A table of point defects in crystals that contain germanium with their maximum gap near the Fermi level and maximum atomic spin moment

Here are 18 point defects in crystals that contain germanium together with their maximum gap near the Fermi level and maximum atomic spin moment. These values are calculated, not measured: the method is LDA, and the program is CP2K. Keep in mind that the geometries come from an earlier relaxation with PBEsol.

```
crystal     crystal structure                                               defect  max. gap near the Fermi level (eV)  max. spin moment of an atom (μB)
GeC                      P3m1           Ge vacancy (site 4 of 5), cell of 29 atoms                                1.28                             0.673
SiGeO4                 C222_1                           Ga-doped, cell of 24 atoms                                4.21                             0.179
MgGeN2                   R-3m                            C-doped, cell of 28 atoms                                1.65                             0.414
TlAgGeF6                F-43m                            V-doped, cell of 36 atoms                                1.36                             1.029
Si2GeO6                    C2                                               25% Al                                4.24                             0.278
SiGeN2O                    Cm                                              8.33% S                                2.75                             0.270
Si2GeN4                P2_1/m                            O-doped, cell of 28 atoms                                1.94                             0.633
TiGeO4                   Cmmm                         Ge vacancy, cell of 23 atoms                                1.41                             1.033
Si2GeSn3N8                 C2           Sn vacancy (site 2 of 2), cell of 27 atoms                                0.53                             0.823
SiGe5N8                    Pm           Ge vacancy (site 1 of 5), cell of 27 atoms                                1.83                             1.032
Si5GeN8                   I-4  N vacancy (next to 1 Ge and 2 Si), cell of 27 atoms                                1.24                             0.384
KAlGeO4                  P31c                           Bi-doped, cell of 42 atoms                                2.31                             0.246
Ge3N4                   I-43d                           Ga-doped, cell of 28 atoms                                1.84                             0.103
TiGeO3                      –                                        25% Sb, sheet                                1.65                             0.335
Mg2SiGeN4                  Pc                           Ga-doped, cell of 32 atoms                                3.22                             0.192
MnGeO3                    R-3                           In-doped, cell of 40 atoms                                0.74                             4.689
Ti3GeO8                  C222                                              4.17% N                                1.51                             0.719
Mg2TiGeO6                  R3                  Mg-on-Ge antisite, cell of 40 atoms                                3.19                             0.263
```

Now compare maximum gap near the Fermi level with maximum atomic spin moment. On the whole, the crystals with a larger maximum gap near the Fermi level are the ones whose maximum atomic spin moment is smaller. A departure from this is found for the Ge vacancy in SiGe5N8 and the N vacancy in Si5GeN8. Although the maximum gap near the Fermi level of the Ge vacancy in SiGe5N8 is larger (1.83 eV versus 1.24 eV), its maximum atomic spin moment is larger (1.032 μB versus 0.384 μB). Si2GeO6 with 25% Al and Ga-doped Ge3N4 also go against the tendency. The maximum gap near the Fermi level of Si2GeO6 with 25% Al is larger (4.24 eV versus 1.84 eV), and still the maximum atomic spin moment of Si2GeO6 with 25% Al, at 0.278 μB, is larger than that of Ga-doped Ge3N4, at 0.103 μB. If we sort by maximum atomic spin moment, In-doped MnGeO3 comes out on top with 4.689 μB and Ga-doped Ge3N4 ends up last with 0.103 μB.